The following table holds 7 crystals of space group Fdd2 that contain germanium together with their lattice parameter c and mean nearest-neighbour distance, all calculated by me with PBEsol in GPAW.

| crystal | c (Å) | mean nearest-neighbour distance (Å) |
|---|---|---|
| Ca2Pd2Ge | 5.5460 | 2.697 |
| VGeSn | 8.7223 | 2.665 |
| HfSiGe | 8.6885 | 2.662 |
| MoSiGe | 8.1748 | 2.582 |
| TaSiGe | 8.5768 | 2.578 |
| TiSiGe | 8.3526 | 2.572 |
| VSiGe | 8.1637 | 2.507 |

I find the largest lattice parameter c for VGeSn (8.7223 Å) and the smallest for Ca2Pd2Ge (5.5460 Å). Knowing the lattice parameter c of a crystal in this table tells me little about its mean nearest-neighbour distance.